# Calculated effective electron mass, effective hole mass and band gap of crystals of space group P-3m1

Table 1 gives calculated values of effective electron mass, effective hole mass and band gap for 15 crystals of space group P-3m1. The calculations used mBJ and were run in VASP. Before these calculations, all structures had been relaxed with PBEsol.

| crystal | electron mass (mₑ) | hole mass (mₑ) | band gap (eV) |
|---|---|---|---|
| LaScO3 | 2.0 | 3.284 | 4.0 |
| LuScO3 | 1.3 | 1.270 | 4.9 |
| Sr2TiSnS6 | 0.7 | 0.628 | 0.9 |
| Li2SnO2 | 0.6 | 1.146 | 1.3 |
| Ba2SnS3 | 0.5 | 1.716 | 2.2 |
| Sr3SeO2 | 0.5 | 0.782 | 2.9 |
| Mg2SnS3 | 0.5 | 0.561 | 1.6 |
| Zr2SN2 | 0.5 | 0.507 | 1.2 |
| LuAlO3 | 0.5 | 1.661 | 4.9 |
| BaMg2As2 | 0.4 | 0.366 | 1.7 |
| Sc2GaInO6 | 0.4 | 1.091 | 4.2 |
| MgAl2C2 | 0.4 | 0.651 | 2.4 |
| Mg2HgO3 | 0.4 | 1.237 | 1.8 |
| CaMg2Sb2 | 0.3 | 0.269 | 1.2 |
| Cd2SnS3 | 0.3 | 0.627 | 0.8 |

The mean band gap is 4.4 eV over the 3 crystals that contain scandium. Over all other crystals it is 1.9 eV. In most cases, a larger band gap goes with a larger effective hole mass. BaMg2As2 runs against this tendency when compared with Sr2TiSnS6. Its band gap is larger, with 1.7 eV as opposed to 0.9 eV. Its effective hole mass, however, is smaller, with 0.366 mₑ as opposed to 0.628 mₑ.